The table reports formation energy and density for 11 crystals of two elements. These values were not measured but calculated, with PBE in CP2K. No calculation is required for the mean atomic mass, which is determined by the formula.

| crystal | mean atomic mass (u) | formation energy (eV/atom) | density (g/cm³) |
|---|---|---|---|
| ZrTi (P-3m1) | 69.55 | 0.05 | 5.65 |
| Ta2W3 (C2/m) | 182.68 | -0.07 | 18.14 |
| Ge11Pb (P3m1) | 83.84 | 0.09 | 5.47 |
| TiH2 (I4/mmm) | 16.63 | -0.49 | 3.86 |
| Ga2Se3 (Cc) | 75.27 | -0.61 | 4.75 |
| SrB2 (P6/mmm) | 36.41 | 0.22 | 4.31 |
| Mg2Ge (antifluorite) | 40.41 | -0.26 | 3.02 |
| HgSe (wurtzite) | 139.78 | -0.21 | 7.50 |
| In3Ag7 (C2) | 109.95 | -0.03 | 9.42 |
| GeSn (R-3m) | 95.67 | 0.11 | 5.20 |
| YNi5 (P6/mmm) | 63.73 | -0.34 | 7.70 |

In most cases, the density is higher where the mean atomic mass is higher. The tendency does not hold for GeSn and YNi5. With a mean atomic mass of 95.67 u, GeSn exceeds YNi5 (63.73 u), but its density, 5.20 g/cm³, is lower than that of YNi5, 7.70 g/cm³.

For GeSn, a higher mean atomic mass is found than for YNi5, yet its density is lower. Its atoms take up more room, at 30.535 Å³ against 13.752 Å³, and this accounts for the difference. The highest density in the table is found for Ta2W3 (18.14 g/cm³), and the lowest density for Mg2Ge (3.02 g/cm³).